We calculated the gap between filled and empty levels and maximum atomic spin moment of 8 point defects in crystals that contain zirconium with PBE, using VASP. The values are collected below.

\begin{tabular}{lrrrr}
\hline
crystal & crystal structure & defect & gap between filled and empty levels (eV) & max. spin moment of an atom (μB) \\
\hline
Zr2N2O & P2\_1/m & Zr vacancy (4-fold site), cell of 39 atoms & 0.00 & 0.472 \\
BaSrZr2O6 & I-42m & 8.33\% N & 0.00 & 0.489 \\
Zr2HfTiO8 & I-42m & Y-doped, cell of 24 atoms & 0.00 & 0.094 \\
Zr2Co2SbP & R3m & Zr-on-Sb antisite, cell of 24 atoms & 0.00 & 0.129 \\
ZrO2 & P4\_2/nmc & V-doped, cell of 24 atoms & 0.04 & 0.935 \\
ZrCrAgSe4 & P2/m & Co-doped, cell of 28 atoms & 0.10 & 2.935 \\
ZrPtSe2S2 & – & 8.33\% I, sheet & 0.18 & 0.218 \\
ZrHfO4 & P-4m2 & 12.5\% F & 0.22 & 0.266 \\
\hline
\end{tabular}

In this set, the maximum atomic spin moment does not follow the gap between filled and empty levels in any clear way.